Below you find the change in volume per atom and substitution energy for 9 copper-doped crystals that contain platinum. The numbers are calculated values. We used PBE in VASP.

```
crystal	crystal structure	defect	change in volume (%)	substitution energy (eV)
Pt	fcc	Cu-doped, cell of 27 atoms	-0.8	-0.46
PdPt	R-3m	Cu-doped, cell of 32 atoms	-0.6	-0.09
Fe6NiPt	Fm-3m	Cu-doped, cell of 32 atoms	0.2	0.23
BaPtSb	P-6m2	Cu-doped, cell of 24 atoms	-0.2	0.68
Al4Ni3Pt	P4/mmm	Cu-doped, cell of 32 atoms	0.6	0.82
CaPt2	cubic Laves	Cu-doped, cell of 24 atoms	-0.6	0.87
NbAl3Pt2	Pmc2_1	Cu-doped, cell of 24 atoms	-0.4	1.27
ZrPtSi	Pnma	Cu-doped, cell of 24 atoms	-0.5	1.59
TiPtGe	half-Heusler	Cu-doped, cell of 24 atoms	-1.0	2.52
```

The largest change in volume per atom belongs to Cu-doped Al4Ni3Pt (0.6 %). The smallest change in volume per atom belongs to Cu-doped TiPtGe (−1.0 %). There is no clear link between the change in volume per atom and the substitution energy here.

Each defect is neutral. Its energy is counted for atoms exchanged with the pure elements.